Computed mean nearest-neighbour distance and minimum direct gap for crystals that contain lanthanum

We report here the mean nearest-neighbour distance and minimum direct gap of 10 crystals that contain lanthanum, as calculated at the r2SCAN+D3(BJ)-ATM level in the unnamed code.

| crystal | mean nearest-neighbour distance (Å) | minimum direct gap (eV) |
|---|---|---|
| LaNbO4 (I4_1/a) | 1.9716 | 4.8 |
| La2YAl3O9 (P-3m1) | 2.0219 | 4.0 |
| NaLaZr2O6 (Amm2) | 2.1328 | 4.2 |
| NaLaZr2O6 (Imm2) | 2.1444 | 4.4 |
| La4N2O3 (Pnnm) | 2.4027 | 2.6 |
| La2O3 (P-3m1) | 2.4335 | 4.3 |
| La4S3N2 (Pnnm) | 2.5577 | 2.0 |
| LaLuS3 (Pnma) | 2.6771 | 2.6 |
| La4Te3N2 (Pnnm) | 2.6944 | 1.0 |
| Li3LaBi2 (P-3m1) | 2.9219 | 1.0 |

- LaLuS3 and La4Te3N2 have almost the same mean nearest-neighbour distance (2.6771 Å and 2.6944 Å) but clearly different values of the minimum direct gap (2.6 eV and 1.0 eV).
- In general, the minimum direct gap tends to be smaller where the mean nearest-neighbour distance is larger.
- The comparison of NaLaZr2O6 (Imm2) with La2YAl3O9 runs counter to this trend. Although NaLaZr2O6 (Imm2) has the larger mean nearest-neighbour distance of the two (2.1444 Å against 2.0219 Å), its minimum direct gap is larger (4.4 eV against 4.0 eV).
- Separating the table into the 6 crystals that contain oxygen and the others gives mean minimum direct gaps of 4.0 eV and 1.6 eV respectively.